Logged here are 15 crystals of three elements with their density and band gap, computed at the r2SCAN level using VASP.

| crystal | density (g/cm³) | band gap (eV) |
|---|---|---|
| NaCaI3 (cubic perovskite) | 3.205 | 3.07 |
| Rb2BaS2 (P-3m1) | 3.396 | 2.67 |
| Al3Sb2P (Imm2) | 3.764 | 1.16 |
| SrMg3O4 (I4/mmm) | 3.979 | 3.40 |
| TlSnCl3 (cubic perovskite) | 4.243 | 0.73 |
| SrTlI3 (cubic perovskite) | 4.341 | 2.91 |
| MgZnTe2 (P-4m2) | 4.596 | 2.10 |
| Ga4SbP3 (P-43m) | 4.608 | 0.73 |
| Ga3AlAs4 (Cm) | 4.881 | 1.20 |
| Ga2SbAs (R3m) | 5.406 | 0.00 |
| Ga2PN (R-3m) | 5.917 | 0.00 |
| GePbSe2 (R-3m) | 7.064 | 0.32 |
| ZrCo3B2 (P6/mmm) | 7.901 | 0.00 |
| ZrAlPd3 (cubic perovskite) | 7.952 | 0.00 |
| B4Bi3P (I-42m) | 8.126 | 0.64 |

Density runs from 3.205 g/cm³ for NaCaI3 up to 8.126 g/cm³ for B4Bi3P. Where the density is higher, the band gap is mostly smaller, though not in every case.

B4Bi3P goes against this: its density is higher than that of Ga2SbAs (8.126 g/cm³ against 5.406 g/cm³), yet its band gap is larger (0.64 eV against 0.00 eV). Nearly matching density values, 4.596 g/cm³ for MgZnTe2 and 4.608 g/cm³ for Ga4SbP3, sit alongside a clear difference in band gap, 2.10 eV against 0.73 eV.